### Young's modulus and density of crystals of space group P-43m

So we have 10 crystals of space group P-43m. For each, the table shows the Young's modulus and density, calculated with PET-OMAD-S. The code was UPET.

```json
[
  {"crystal": "Li3GaPbTe4", "Young's modulus (GPa)": 20.4, "density (g/cm³)": 4.86},
  {"crystal": "BeHg3Te4", "Young's modulus (GPa)": 41.7, "density (g/cm³)": 7.52},
  {"crystal": "In4SbAs3", "Young's modulus (GPa)": 63.9, "density (g/cm³)": 5.61},
  {"crystal": "Mg3Cd5Si4", "Young's modulus (GPa)": 67.8, "density (g/cm³)": 4.91},
  {"crystal": "Zn3BeTe4", "Young's modulus (GPa)": 69.4, "density (g/cm³)": 5.61},
  {"crystal": "In4SbP3", "Young's modulus (GPa)": 71.4, "density (g/cm³)": 5.09},
  {"crystal": "In4SbN3", "Young's modulus (GPa)": 83.7, "density (g/cm³)": 6.65},
  {"crystal": "Ga3BAs4", "Young's modulus (GPa)": 106.8, "density (g/cm³)": 5.36},
  {"crystal": "Sc3GaN4", "Young's modulus (GPa)": 133.3, "density (g/cm³)": 4.02},
  {"crystal": "TaNb3Ru4Sb4", "Young's modulus (GPa)": 162.8, "density (g/cm³)": 9.77}
]
```

The density doesn't tell you much about the Young's modulus here. They aren't related in any clear way. Take In4SbN3 6.65 g/cm³, In4SbP3 5.09 g/cm³, In4SbAs3 5.61 g/cm³. One element swaps for the next one down the group. The density has no steady trend.